## Mean nearest-neighbour distance and formation energy computed for crystals of space group P-3m1

For 7 crystals of space group P-3m1 we calculated the mean nearest-neighbour distance and formation energy with PBE+D3(BJ), using VASP, and the results are collected in the table below. Unlike the other columns, the mean atomic mass comes straight from the chemical formula and was not calculated.

```json
[
  {"crystal": "ZnAg2SiO4", "mean atomic mass (u)": 47, "mean nearest-neighbour distance (Å)": 1.978, "formation energy (eV/atom)": -1.00},
  {"crystal": "BSbP2", "mean atomic mass (u)": 49, "mean nearest-neighbour distance (Å)": 2.108, "formation energy (eV/atom)": 0.03},
  {"crystal": "LiRu3S6", "mean atomic mass (u)": 50, "mean nearest-neighbour distance (Å)": 2.371, "formation energy (eV/atom)": -0.50},
  {"crystal": "TaWSe2S2", "mean atomic mass (u)": 98, "mean nearest-neighbour distance (Å)": 2.480, "formation energy (eV/atom)": -0.85},
  {"crystal": "Pt3Sn2Se8S2", "mean atomic mass (u)": 101, "mean nearest-neighbour distance (Å)": 2.574, "formation energy (eV/atom)": -0.39},
  {"crystal": "PtSn2Se6", "mean atomic mass (u)": 101, "mean nearest-neighbour distance (Å)": 2.664, "formation energy (eV/atom)": -0.37},
  {"crystal": "Sn3Se4S2", "mean atomic mass (u)": 82, "mean nearest-neighbour distance (Å)": 2.672, "formation energy (eV/atom)": -0.41}
]
```

Sn3Se4S2 stands out with the largest mean nearest-neighbour distance, 2.672 Å, whereas the smallest value, 1.978 Å, is found for ZnAg2SiO4. The mean atomic mass and the mean nearest-neighbour distance broadly rise together: a higher mean atomic mass usually comes with a larger mean nearest-neighbour distance. Pt3Sn2Se8S2 and Sn3Se4S2 go against this tendency: with a mean atomic mass of 101 u, Pt3Sn2Se8S2 exceeds Sn3Se4S2 (82 u) in this respect, yet its mean nearest-neighbour distance, 2.574 Å, is smaller than that of Sn3Se4S2, 2.672 Å.